Comparing Fermi velocity and density of states near the Fermi level across crystals of two elements

In this section we compare 16 crystals of two elements. With LDA in PySCF, we calculate their Fermi velocity and density of states near the Fermi level, which the table lists. For the geometry, we rely on a prior relaxation with PBE. Unlike the other columns, the mean atomic mass is not a calculated result but follows from the formula.

| crystal | mean Fermi velocity (×10⁵ m/s) | DOS within 0.2 eV of the Fermi level (states/eV per atom) | mean atomic mass (u) |
|---|---|---|---|
| FeSi (zinc blende) | 1.977 | 1.631 | 41.97 |
| FeSi (P6_3/mmc) | 2.698 | 1.034 | 41.97 |
| NbN (rock salt) | 8.725 | 0.455 | 53.46 |
| PrO2 (fluorite) | 0.256 | 3.583 | 57.64 |
| MoP (WC type) | 6.090 | 0.403 | 63.46 |
| ZnCu (CsCl type) | 13.012 | 0.248 | 64.46 |
| InSi (CsCl type) | 13.163 | 0.509 | 71.45 |
| InSi (wurtzite) | 7.363 | 0.511 | 71.45 |
| SnP (I4mm) | 13.406 | 0.254 | 74.84 |
| PrN (rock salt) | 0.426 | 3.377 | 77.46 |
| NbMo (Cmmm) | 7.586 | 0.619 | 94.43 |
| TaV (P2_1/m) | 3.197 | 1.521 | 115.95 |
| AgTe (zinc blende) | 5.619 | 0.865 | 117.73 |
| WMo (CsCl type) | 5.806 | 0.518 | 139.90 |
| GePb (zinc blende) | 7.726 | 0.185 | 139.91 |
| RhRe (P4/mmm) | 5.237 | 0.903 | 144.56 |

Most crystals follow one pattern here: the higher the Fermi velocity, the lower the density of states near the Fermi level. The trend breaks for InSi (CsCl type) and GePb. Although the Fermi velocity of InSi (CsCl type) is higher (13.163 ×10⁵ m/s, compared with 7.726 ×10⁵ m/s for GePb), the density of states near the Fermi level of InSi (CsCl type) is higher (0.509 states/eV per atom, compared with 0.185 states/eV per atom). PrO2 has the highest density of states near the Fermi level in the table (3.583 states/eV per atom), and GePb has the lowest density of states near the Fermi level (0.185 states/eV per atom).